# A table of surface energy and mean nearest-neighbour distance for films that contain magnesium

What the table holds is the surface energy and mean nearest-neighbour distance of 8 films that contain magnesium, and every value comes from a PET-OMat-S calculation run in UPET 0.3.1.

```
crystal         crystal structure    film  surface energy (J/m²)  mean nearest-neighbour distance (Å)
MgZn3O4(010)                 Amm2   4.0 Å                   2.48                                1.934
MgWO4(001)                   P2/c   9.9 Å                   1.24                                1.886
MgSb2O6(100)             P4_2/mnm   9.4 Å                   1.15                                1.986
MgZnO2(010)                    Cm   8.2 Å                   1.13                                1.942
Mg4Se3S(11-20)                R3m  10.3 Å                   0.46                                2.500
Mg2Sn(111)           antifluorite  11.8 Å                   0.43                                2.894
MgSb2(010)                 P2_1/m  10.1 Å                   0.32                                2.880
MgPbSeS(11-20)                R3m   4.0 Å                   0.18                                2.548
```

- If we look down the mean nearest-neighbour distance column, Mg2Sn(111) has the largest mean nearest-neighbour distance, 2.894 Å, while MgWO4(001) has the smallest mean nearest-neighbour distance, 1.886 Å.
- As a rough rule in this table, a higher surface energy goes along with a smaller mean nearest-neighbour distance, with some exceptions.
- One exception is Mg2Sn(111) against MgPbSeS(11-20): Mg2Sn(111) has the higher surface energy (0.43 J/m² against 0.18 J/m²), yet its mean nearest-neighbour distance is larger, 2.894 Å against 2.548 Å.